The following 13 crystals of space group P-3m1 are listed with their c-axis Drude plasma energy and product of resistivity and mean free path, as calculated in the unnamed code with PBEsol.

| crystal | c-axis Drude plasma energy (eV) | resistivity × mean free path (×10⁻¹⁶ Ω m²) |
|---|---|---|
| Nb3C2 | 2.960 | 11.4 |
| Hf2TiN3 | 7.255 | 7.8 |
| TiNb2Ru3 | 5.253 | 7.5 |
| Zn2CdSb2 | 4.349 | 20.0 |
| TiAl3Ni2 | 4.987 | 11.7 |
| AlCo2Si2 | 3.780 | 14.0 |
| Ti3Ni2 | 3.355 | 10.6 |
| NbAl2Ru3 | 3.466 | 15.5 |
| InAuPd2Sn2 | 6.528 | 10.3 |
| Al2Cu | 5.825 | 10.0 |
| Zr2NbN3 | 7.696 | 7.0 |
| Hf2NbN3 | 7.309 | 7.0 |
| SrAl2Si2 | 1.401 | 58.0 |

The highest c-axis Drude plasma energy belongs to Zr2NbN3, at 7.696 eV. The lowest belongs to SrAl2Si2, at 1.401 eV. As a tendency, product of resistivity and mean free path is smaller in crystals whose c-axis Drude plasma energy is higher. Compare Zn2CdSb2 and Nb3C2: c-axis Drude plasma energy 4.349 eV against 2.960 eV, product of resistivity and mean free path 20.0 ×10⁻¹⁶ Ω m² against 11.4 ×10⁻¹⁶ Ω m². Here the higher c-axis Drude plasma energy comes with a product of resistivity and mean free path that is larger. Of the crystals listed, 3 contain nitrogen. Their mean c-axis Drude plasma energy is 7.420 eV, against 4.190 eV for the others.